### Calculated band gap, mean nearest-neighbour distance and density of crystals of three elements

Calculations with r2SCAN+rVV10 in the unnamed code have now been completed for 17 crystals of three elements, and the table presents the resulting band gap, mean nearest-neighbour distance and density. The column for mean atomic mass requires no calculation, since it is determined by the formula.

<table>
<tr><th>crystal</th><th>structure</th><th>band gap (eV)</th><th>mean atomic mass (u)</th><th>mean nearest-neighbour distance (Å)</th><th>density (g/cm³)</th></tr>
<tr><td>Pb2SeS</td><td>P4mm</td><td>0.470</td><td>131.36</td><td>2.95</td><td>7.9</td></tr>
<tr><td>GePbSe2</td><td>R3m</td><td>0.512</td><td>109.44</td><td>2.68</td><td>6.6</td></tr>
<tr><td>Y2In8Co</td><td>P4/mmm</td><td>0.000</td><td>105.03</td><td>2.97</td><td>7.7</td></tr>
<tr><td>Nb2TeSe</td><td>P3m1</td><td>0.000</td><td>98.10</td><td>2.72</td><td>7.8</td></tr>
<tr><td>ZrMoSe4</td><td>P-6m2</td><td>0.000</td><td>83.84</td><td>2.62</td><td>6.1</td></tr>
<tr><td>TiMnRh2</td><td>Heusler</td><td>0.000</td><td>77.16</td><td>2.64</td><td>9.0</td></tr>
<tr><td>MgSnSe2</td><td>P4/nmm</td><td>0.493</td><td>75.24</td><td>2.71</td><td>4.3</td></tr>
<tr><td>Sr3SiO</td><td>Pnma</td><td>0.504</td><td>61.39</td><td>2.67</td><td>4.0</td></tr>
<tr><td>K5AgSe3</td><td>P-62m</td><td>1.401</td><td>60.03</td><td>2.97</td><td>2.8</td></tr>
<tr><td>CrWSi4</td><td>C2/m</td><td>0.000</td><td>58.03</td><td>2.52</td><td>7.7</td></tr>
<tr><td>Ge7SnS8</td><td>Cm</td><td>1.287</td><td>55.23</td><td>2.43</td><td>4.2</td></tr>
<tr><td>ZrWO5</td><td>Amm2</td><td>0.438</td><td>50.72</td><td>1.90</td><td>5.9</td></tr>
<tr><td>HfMoO5</td><td>Pm</td><td>0.998</td><td>50.63</td><td>1.87</td><td>6.3</td></tr>
<tr><td>LiTaO3</td><td>Cmcm</td><td>4.258</td><td>47.18</td><td>1.89</td><td>5.7</td></tr>
<tr><td>NiAuF6</td><td>P3</td><td>0.000</td><td>46.21</td><td>1.94</td><td>6.4</td></tr>
<tr><td>ZrVO4</td><td>Pc</td><td>0.411</td><td>34.36</td><td>1.89</td><td>5.4</td></tr>
<tr><td>MgCoO3</td><td>R-3</td><td>0.000</td><td>26.25</td><td>1.88</td><td>4.7</td></tr>
</table>

Crystals with a larger mean nearest-neighbour distance tend to have a higher mean atomic mass as well, although the relation is not strict. K5AgSe3 and GePbSe2 form an exception: the larger mean nearest-neighbour distance belongs to K5AgSe3 (2.97 Å, compared with 2.68 Å), whereas its mean atomic mass (60.03 u) is lower than that of GePbSe2 (109.44 u). The tendency is not followed by ZrVO4 and HfMoO5 either. For ZrVO4 the mean nearest-neighbour distance is 1.89 Å and for HfMoO5 it is 1.87 Å, so that ZrVO4 has the larger mean nearest-neighbour distance. Its mean atomic mass, however, is lower: 34.36 u for ZrVO4 against 50.63 u for HfMoO5. Although the mean nearest-neighbour distance of GePbSe2 (2.68 Å) is close to that of Sr3SiO (2.67 Å), their mean atomic masses differ markedly, at 109.44 u and 61.39 u.